Calculated density of states at the Fermi level, Poisson's ratio, transverse speed of sound and longitudinal speed of sound of elemental crystals

This report covers 7 elemental crystals. Their density of states at the Fermi level, Poisson's ratio, transverse speed of sound and longitudinal speed of sound were obtained from PBE calculations carried out in GPAW and are given in the following table.

| crystal | DOS at the Fermi level (states/eV per atom) | Poisson's ratio | transverse speed of sound (km/s) | longitudinal speed of sound (km/s) |
|---|---|---|---|---|
| Sn (diamond) | 0.1 | 0.262 | 1.96 | 3.45 |
| Ag (fcc) | 0.3 | 0.364 | 1.65 | 3.57 |
| Cu (fcc) | 0.3 | 0.340 | 2.38 | 4.83 |
| W (bcc) | 0.4 | 0.289 | 2.81 | 5.16 |
| Ge (Pm-3m) | 0.5 | 0.347 | 1.98 | 4.09 |
| Rh (fcc) | 1.4 | 0.255 | 3.50 | 6.11 |
| Fe (fcc) | 1.4 | 0.228 | 4.05 | 6.82 |

Where the density of states at the Fermi level is higher, the longitudinal speed of sound is usually higher too. This does not hold for Ge and Cu. The density of states at the Fermi level is 0.5 states/eV per atom for Ge and 0.3 states/eV per atom for Cu, while the longitudinal speed of sound is 4.09 km/s and 4.83 km/s, so the longitudinal speed of sound of Ge is lower.